Band gap, electron affinity and ionisation energy computed for a set of films with (10-10) faces

The table lists band gap, electron affinity and ionisation energy for 7 films with (10-10) faces, calculated with PBE in GPAW. Before these calculations, all structures were relaxed with PBEsol.

```
crystal,crystal structure,film,band gap (eV),electron affinity (eV),ionisation energy (eV)
Ga3Sb2As(10-10),–,"11 Å, As at the surface",0.6,4.2,4.77
Zn2CdSe3(10-10),P6_3mc,10.6 Å,1.4,4.1,5.55
CdTe(10-10),wurtzite,15.9 Å,1.2,4.0,5.25
ZnTe(10-10),–,"11 Å, Te at the surface",1.7,3.4,5.11
AlN(10-10),wurtzite,16.2 Å,2.8,2.8,5.65
Li3N(10-10),P6/mmm,12.5 Å,0.9,1.9,2.75
Sr2MgH6(10-10),P-3m1,4.7 Å,1.2,1.3,2.45
```

Crystals with a larger band gap tend to have a higher ionisation energy as well, though not in every case. The tendency does not hold for Sr2MgH6(10-10) and Ga3Sb2As(10-10). Although the band gap of Sr2MgH6(10-10) is larger (1.2 eV compared with 0.6 eV), its ionisation energy of 2.45 eV is lower than the 4.77 eV of Ga3Sb2As(10-10). Of all the entries, AlN(10-10) reaches the largest band gap and Ga3Sb2As(10-10) the smallest, with 2.8 eV and 0.6 eV respectively.